# Crystals that contain tin: band gaps

We calculated the band gaps of 19 crystals that contain tin. The method was HSE06, and the program was VASP. The crystal structures were relaxed beforehand with PBEsol. The mean atomic mass comes from the formula alone, not from the calculations.

```
crystal             mean atomic mass (u)  band gap (eV)
SiSnSe (P4/nmm)                    75.26            0.0
Pd3Sn (Cu3Au type)                109.49            0.0
Sn3Se2S (P-3m1)                    91.02            0.3
HfSnSe2S2 (P1)                     86.54            0.5
Si2Sn (C2/m)                       58.29            0.8
Si11Sn (P-4m2)                     35.64            0.9
Sn2SeS (Pmn2_1)                    87.11            0.9
Tl2SnSe3 (P-1)                    127.40            1.2
ZrTiSnPbO6 (Imm2)                  56.10            2.8
Ti2SnPb3O9 (Pmm2)                  65.34            3.2
SrCaTiSnO6 (P4mm)                  39.03            3.2
HfSn3O8 (I-42m)                    55.22            3.3
TiGeSn2O8 (P-1)                    40.49            3.6
Si2Ge3SnN8 (Pm)                    36.06            3.6
HfSnO4 (I4_1/amd)                  60.20            4.1
GeSnO4 (P6_3)                      42.56            4.3
Si2GeSnO8 (Cmm2)                   31.29            4.4
Mg4Si2GeSnO12 (P1)                 26.84            4.7
Ti2SnO6 (C222)                     34.49            5.2
```

Si11Sn and Si2Ge3SnN8 are close in mean atomic mass, with 35.64 u and 36.06 u. In band gap they are far apart, at 0.9 eV and 3.6 eV. As a rule, the band gap is smaller where the mean atomic mass is higher. The rule does not always hold. Si11Sn and HfSnO4 are a counterexample. With 60.20 u against 35.64 u, HfSnO4 has the higher mean atomic mass. But its band gap is larger: 4.1 eV, against 0.9 eV for Si11Sn. A further case does not fit either. For Tl2SnSe3 the mean atomic mass is 127.40 u, and for SiSnSe it is 75.26 u. The mean atomic mass of Tl2SnSe3 is therefore higher. Its band gap, however, is larger: 1.2 eV for Tl2SnSe3 and 0.0 eV for SiSnSe.